Films that contain tantalum and their density of states near the Fermi level and work function

We calculated the density of states near the Fermi level and work function of 18 films that contain tantalum. The method was PBE. The calculations ran in SIESTA 5.4.2.

```json
[
  {"crystal": "Ta3Mo3N4(110)", "crystal structure": "P4mm", "film": "8.6 Å", "DOS within 0.2 eV of the Fermi level (states/eV per atom)": 0.583, "work function (eV)": 3.170},
  {"crystal": "TiTaSi2(11-20)", "crystal structure": "R-3m", "film": "5.4 Å", "DOS within 0.2 eV of the Fermi level (states/eV per atom)": 0.924, "work function (eV)": 4.234},
  {"crystal": "Ta2NbC3(110)", "crystal structure": "I4/mmm", "film": "4.5 Å", "DOS within 0.2 eV of the Fermi level (states/eV per atom)": 0.353, "work function (eV)": 3.194},
  {"crystal": "TaN(10-10)", "crystal structure": "P-62m", "film": "12.1 Å", "DOS within 0.2 eV of the Fermi level (states/eV per atom)": 0.356, "work function (eV)": 3.923},
  {"crystal": "ZrTaIr2Si2(100)", "crystal structure": "Pmn2_1", "film": "7.8 Å", "DOS within 0.2 eV of the Fermi level (states/eV per atom)": 0.689, "work function (eV)": 4.204},
  {"crystal": "TaWN2(11-20)", "crystal structure": "P-6m2", "film": "5.8 Å", "DOS within 0.2 eV of the Fermi level (states/eV per atom)": 0.560, "work function (eV)": 4.183},
  {"crystal": "TaW2(010)", "crystal structure": "Fmmm", "film": "9.2 Å", "DOS within 0.2 eV of the Fermi level (states/eV per atom)": 0.712, "work function (eV)": 4.425},
  {"crystal": "TiTaRu2(110)", "crystal structure": "–", "film": "9 Å, Ru at the surface", "DOS within 0.2 eV of the Fermi level (states/eV per atom)": 0.729, "work function (eV)": 4.222},
  {"crystal": "Ta2Ni(101)", "crystal structure": "I4/mcm", "film": "5.8 Å", "DOS within 0.2 eV of the Fermi level (states/eV per atom)": 1.162, "work function (eV)": 3.675},
  {"crystal": "TiTaCoRu(110)", "crystal structure": "P4mm", "film": "4.4 Å", "DOS within 0.2 eV of the Fermi level (states/eV per atom)": 0.788, "work function (eV)": 3.955},
  {"crystal": "TaVP2(010)", "crystal structure": "Imm2", "film": "9.9 Å", "DOS within 0.2 eV of the Fermi level (states/eV per atom)": 0.616, "work function (eV)": 4.553},
  {"crystal": "TaNbSi(11-20)", "crystal structure": "–", "film": "8 Å, Si at the surface", "DOS within 0.2 eV of the Fermi level (states/eV per atom)": 0.816, "work function (eV)": 3.963},
  {"crystal": "TiTa2NbSi4(100)", "crystal structure": "–", "film": "7 Å, Nb at the surface", "DOS within 0.2 eV of the Fermi level (states/eV per atom)": 0.734, "work function (eV)": 3.834},
  {"crystal": "TaVN2(100)", "crystal structure": "Imm2", "film": "7.1 Å", "DOS within 0.2 eV of the Fermi level (states/eV per atom)": 0.693, "work function (eV)": 3.852},
  {"crystal": "TaPd3(100)", "crystal structure": "I4/mmm", "film": "5.9 Å", "DOS within 0.2 eV of the Fermi level (states/eV per atom)": 0.793, "work function (eV)": 4.381},
  {"crystal": "Ta3WO8(010)", "crystal structure": "Cmmm", "film": "7.1 Å", "DOS within 0.2 eV of the Fermi level (states/eV per atom)": 0.620, "work function (eV)": 4.846},
  {"crystal": "TaWCO(11-20)", "crystal structure": "P3m1", "film": "7.6 Å", "DOS within 0.2 eV of the Fermi level (states/eV per atom)": 0.428, "work function (eV)": 4.120},
  {"crystal": "TaNbN2(100)", "crystal structure": "Imm2", "film": "7.4 Å", "DOS within 0.2 eV of the Fermi level (states/eV per atom)": 0.509, "work function (eV)": 3.811}
]
```

No crystal in the table has a work function above that of Ta3WO8(010), which is 4.846 eV. No crystal has one below that of Ta3Mo3N4(110), which is 3.170 eV. In this table the density of states near the Fermi level and the work function show no clear relation. Group the crystals by whether they contain tungsten. There are 4 that do, with a mean work function of 4.393 eV. The others have a mean work function of 3.926 eV.